### Computed values of lattice parameter a, density and density of states near the Fermi level for crystals with the Heusler structure

Calculations with optB88-vdW, run in SIESTA, provide the lattice parameter a, density and density of states near the Fermi level of the 6 crystals with the Heusler structure listed below.

| crystal | a (Å) | density (g/cm³) | DOS within 0.2 eV of the Fermi level (states/eV per atom) |
|---|---|---|---|
| TiMnCo2 | 5.83 | 7.408 | 0.49 |
| TiAlNi2 | 5.89 | 6.261 | 0.86 |
| Al2CoIr | 5.91 | 9.817 | 0.47 |
| BePt2Si | 5.96 | 13.378 | 0.44 |
| TiAlCu2 | 6.02 | 6.161 | 0.43 |
| Al2RhIr | 6.05 | 10.489 | 0.37 |

The extremes of the lattice parameter a in this set are Al2RhIr, at 6.05 Å, and TiMnCo2, at 5.83 Å, the former being the largest and the latter the smallest. A larger lattice parameter a is usually accompanied by a lower density of states near the Fermi level in this table. Not every crystal fits. TiAlNi2 has a larger lattice parameter a than TiMnCo2 (5.89 Å against 5.83 Å), but a higher density of states near the Fermi level (0.86 states/eV per atom against 0.49 states/eV per atom).